For 16 crystals that contain germanium, the density, formation energy and volume per atom were calculated with LDA, using CP2K, and the results are collected in the following table. The column with the mean atomic mass requires no calculation, since it is determined by the formula alone.

```
crystal      structure  density (g/cm³)  formation energy (eV/atom)  mean atomic mass (u)  volume per atom (Å³)
GeTe              Ibam            4.900                       0.098                   100                 33.93
GeSnBi4Te8        C2/m            7.664                      −0.187                   146                 31.70
GeSb2Te4         I-4m2            6.415                       0.031                   118                 30.56
Y2Ge2Te5         P-3m1            6.053                      −0.794                   107                 29.30
InGe2SbTe5       P-3m1            6.638                      −0.126                   113                 28.35
Ge2Bi2Te3S2         Cm            6.649                      −0.136                   112                 28.03
Si6GeSn5            Cm            4.333                       0.214                    70                 26.66
Si3Ge6SnPb2         Cm            6.015                       0.140                    88                 24.23
Ge3Sn4C           Amm2            6.114                       0.417                    88                 23.93
AlGe2SbSe5        P3m1            5.758                      −0.374                    77                 22.07
ZnGePbS4           R3m            5.096                      −0.412                    68                 22.04
Mg2SiGeSe6          R3            4.846                      −0.535                    62                 21.35
Ge2SnS3             Cm            4.847                      −0.377                    60                 20.56
GeO2            P6_222            3.709                      −1.804                    35                 15.61
Ti6Si2Ge         P-62m            5.086                      −0.708                    46                 15.09
Si3GeC2             Cm            3.902                       0.189                    30                 12.83
```

In general, a higher mean atomic mass goes together with a larger volume per atom. Not every pair follows this pattern. For InGe2SbTe5 the mean atomic mass is 113 u and for GeTe it is 100 u, so InGe2SbTe5 has the higher mean atomic mass, yet the volume per atom of InGe2SbTe5, 28.35 Å³, is smaller than the 33.93 Å³ of GeTe. A further exception is found when Ge3Sn4C is compared with Si6GeSn5: Ge3Sn4C has the higher mean atomic mass (88 u against 70 u), yet its volume per atom is smaller than that of Si6GeSn5 (23.93 Å³ against 26.66 Å³).